**Mean nearest-neighbour distance and minimum optical phonon frequency of crystals that contain vanadium**

The table lists mean nearest-neighbour distance and minimum optical phonon frequency for 18 crystals that contain vanadium. All values were calculated with r2SCAN in the unnamed plane-wave code.

| crystal | structure | mean nearest-neighbour distance (Å) | min. optical phonon at Γ (cm⁻¹) |
|---|---|---|---|
| TaVRuW | F-43m | 2.6932 | 165 |
| V2Zn5Pt | C222 | 2.6513 | 24 |
| V3W | Fm-3m | 2.6221 | 204 |
| TaVGe | P3m1 | 2.5838 | 123 |
| V3Sn | Pm-3n | 2.5404 | 94 |
| TaVSi | P3m1 | 2.4727 | 155 |
| VSi2 | Fddd | 2.4538 | 208 |
| V3Ir | Pm-3n | 2.4481 | 139 |
| V3Ge | Pm-3n | 2.4376 | 145 |
| V3Si | Pm-3n | 2.4076 | 84 |
| Ta3VC4 | Cmmm | 2.1866 | -27 |
| HfTaVC2 | R3m | 2.1587 | 87 |
| HfVN2 | Pmmn | 2.1366 | 138 |
| V4SiC3 | P6_3/mmc | 2.1005 | 77 |
| Ti2VCN2 | I4/mmm | 2.0781 | 227 |
| NbVC2 | P-6m2 | 2.0762 | 280 |
| K2TaVO6 | Fm-3m | 2.0743 | -321 |
| TiVC2 | P-6m2 | 2.0350 | 324 |

The minimum optical phonon frequency of TiVC2 is the highest here, at 324 cm⁻¹. That of K2TaVO6 is the lowest, at -321 cm⁻¹. Across these rows, minimum optical phonon frequency and mean nearest-neighbour distance vary without a clear pattern.

For V3Si 84 cm⁻¹, V3Ge 145 cm⁻¹, V3Sn 94 cm⁻¹, the minimum optical phonon frequency shows no steady trend down the group. Split the table. The 6 crystals that contain tantalum average 30 cm⁻¹ in minimum optical phonon frequency, the remaining ones 162 cm⁻¹. Negative values in the table mark imaginary frequencies. An imaginary mode means the structure is not stable in this form.